### Computed maximum atomic spin moment and change in volume per atom of antimony-doped crystals that contain sulfur

This page collects 14 antimony-doped crystals that contain sulfur together with their maximum atomic spin moment and change in volume per atom, which we calculated with r2SCAN using the unnamed plane-wave code.

\begin{tabular}{lrrrr}
\hline
crystal & crystal structure & defect & max. spin moment of an atom (μB) & change in volume (\%) \\
\hline
La3SO3 & R-3 & Sb-doped, cell of 28 atoms & 0.024 & 3.4 \\
Ag2SO3 & P2\_1/c & Sb-doped, cell of 48 atoms & 0.170 & 1.3 \\
ZnAg2SnS4 & Pmn2\_1 & Sb-doped, cell of 32 atoms & 0.189 & 2.3 \\
BeS & zinc blende & Sb-doped, cell of 54 atoms & 0.204 & 1.9 \\
HfSn3S8 & R-3m & Sb-doped, cell of 48 atoms & 0.232 & 1.7 \\
Mg2Zn3S5 & R3m & Sb-doped, cell of 40 atoms & 0.238 & 1.7 \\
Al4SeC2S & I-4 & Sb-doped, cell of 64 atoms & 0.250 & 1.0 \\
Zn5Cd2Se2S5 & R3m & Sb-doped, cell of 42 atoms & 0.257 & 1.6 \\
MgS & rock salt & Sb-doped, cell of 54 atoms & 0.261 & 2.0 \\
Zn2Cd2SeS3 & R3m & Sb-doped, cell of 32 atoms & 0.285 & 1.4 \\
Mg2ZnSe2S & Cmc2\_1 & Sb-doped, cell of 48 atoms & 0.292 & 1.2 \\
ZnCd6Se3S4 & R3m & Sb-doped, cell of 42 atoms & 0.304 & 1.6 \\
In2S3 & R-3c & Sb-doped, cell of 40 atoms & 0.320 & 2.0 \\
ZnS & P6\_3mc & Sb-doped, cell of 36 atoms & 0.352 & 3.1 \\
\hline
\end{tabular}

In this table the change in volume per atom and the maximum atomic spin moment show no clear relation to each other. Looking at the maximum atomic spin moment, the values span from 0.024 μB for Sb-doped La3SO3 to 0.352 μB for Sb-doped ZnS.